The table below lists the formation energy, minimum optical phonon frequency and volume per atom of 8 crystals that contain fluorine. All values were calculated with PBE in GPAW 26.7.0.

```
crystal          structure  formation energy (eV/atom)  min. optical phonon at Γ (cm⁻¹)  volume per atom (Å³)
Na2YTe2F              Cmmm                     -1.6736                               31                 28.86
TlSnF3    cubic perovskite                     -1.9820                             -170                 20.83
SbF3             ReO3 type                     -2.2540                             -252                 21.65
Cs2ClF                R-3m                     -2.2975                               42                 35.65
KSnF3     cubic perovskite                     -2.3853                             -168                 20.79
BaBIF4               F-43m                     -2.8402                               28                 19.86
BeF2                P3_121                     -3.2104                               85                 11.96
Ca3ZnF8               Cmmm                     -3.4434                              -64                 13.16
```

There is a tendency in the table: where the volume per atom is larger, the formation energy is usually higher as well. It is a tendency, not a strict law, so some crystals may not follow it. One exception is given by Cs2ClF and TlSnF3, with values of volume per atom of 35.65 Å³ and 20.83 Å³ and values of formation energy of -2.2975 eV/atom and -1.9820 eV/atom. Here the crystal with the larger volume per atom, Cs2ClF, has the lower formation energy. Among these crystals, the formation energy is highest for Na2YTe2F, where it reaches -1.6736 eV/atom. It is lowest for Ca3ZnF8, at -3.4434 eV/atom. Imaginary phonon frequencies are shown in the table as negative numbers. If one appears, we can conclude that the structure is not stable in the form given here.